## Debye temperature, mean nearest-neighbour distance and shear modulus for a set of crystals of space group R3m

Table contents: Debye temperature, mean nearest-neighbour distance and shear modulus of 18 crystals of space group R3m, from PET-MAD-S 1.6 calculations performed with UPET 0.3.1.

| crystal | elastic Debye temperature (K) | mean nearest-neighbour distance (Å) | shear modulus (GPa) |
|---|---|---|---|
| MgCd4Te5 | 139.86 | 2.8229 | 9.8 |
| BeCd4Te5 | 164.62 | 2.7154 | 13.8 |
| ZnHg4S5 | 172.47 | 2.4872 | 15.4 |
| InCuAg2Au | 157.52 | 2.7784 | 16.4 |
| MgZnTe2 | 205.64 | 2.6856 | 17.4 |
| ZnHgTeS | 191.13 | 2.4662 | 19.3 |
| InCuSeS | 228.42 | 2.4138 | 19.8 |
| Pt4Te3SeS4 | 187.07 | 2.4830 | 20.7 |
| CdPbP2 | 212.26 | 2.5701 | 21.3 |
| MgZn3HgSe5 | 231.73 | 2.4862 | 22.5 |
| GaCuTe2 | 217.26 | 2.5705 | 22.8 |
| Sn4Se7S | 226.39 | 2.6801 | 23.0 |
| GaIn3Sb3P | 220.04 | 2.5936 | 23.5 |
| MgZn4SeS4 | 332.49 | 2.3574 | 29.6 |
| Ga2SbAs | 281.83 | 2.5092 | 34.4 |
| Al5Sb2As2P | 344.57 | 2.4823 | 34.4 |
| CaScAgN2 | 366.30 | 2.2272 | 36.0 |
| Ga4InAs4N | 328.28 | 2.3165 | 41.8 |

In most cases the Debye temperature is higher where the shear modulus is higher. Compared with InCuSeS, GaCuTe2 has a higher shear modulus (22.8 GPa against 19.8 GPa), while its Debye temperature is lower (217.26 K against 228.42 K).

A second exception is GaIn3Sb3P against MgZn3HgSe5: the shear modulus of GaIn3Sb3P is higher (23.5 GPa against 22.5 GPa), yet its Debye temperature is lower (220.04 K against 231.73 K). For the subset of 3 crystals that contain arsenic, the mean Debye temperature is 318.23 K. For the remaining crystals it is 216.88 K. The Debye temperature ranges from 139.86 K for MgCd4Te5 to 366.30 K for CaScAgN2.

The synthesisability of these crystals is outside the scope of such calculations. Some have not been prepared and are known only theoretically.